Here are 13 crystals of the WC type with their minimum optical phonon frequency and Fermi velocity. The values come from PBEsol calculations run in Quantum ESPRESSO. Mean atomic mass is listed for reference. It follows from the formula.

\begin{tabular}{lrrr}
\hline
crystal & min. optical phonon at Γ (cm⁻¹) & mean Fermi velocity (×10⁵ m/s) & mean atomic mass (u) \\
\hline
ZnPt & 121 & 7.11 & 130.23 \\
CuPt & 99 & 7.25 & 129.31 \\
WGe & 220 & 4.92 & 128.24 \\
AlPt & 197 & 9.55 & 111.03 \\
InPd & 121 & 7.55 & 110.62 \\
WSi & 331 & 4.87 & 105.96 \\
TaP & 348 & 3.65 & 105.96 \\
AlAg & 137 & 9.86 & 67.43 \\
MoP & 411 & 6.27 & 63.46 \\
TiSe & 272 & 2.22 & 63.42 \\
LiPd & 193 & 7.51 & 56.68 \\
AlCo & 236 & 4.49 & 42.96 \\
CrC & 580 & 3.81 & 32.00 \\
\hline
\end{tabular}

There is a rough inverse trend. A higher minimum optical phonon frequency usually comes with a lower Fermi velocity. This does not hold for AlPt and ZnPt, though: the minimum optical phonon frequency of AlPt is higher (197 cm⁻¹ compared with 121 cm⁻¹), yet its Fermi velocity is higher than that of ZnPt (9.55 ×10⁵ m/s compared with 7.11 ×10⁵ m/s).

3 of the crystals contain platinum. Their minimum optical phonon frequency averages 139 cm⁻¹, while the others come to 285 cm⁻¹. Of all the crystals here, CuPt has the lowest minimum optical phonon frequency, 99 cm⁻¹, and CrC the highest, 580 cm⁻¹.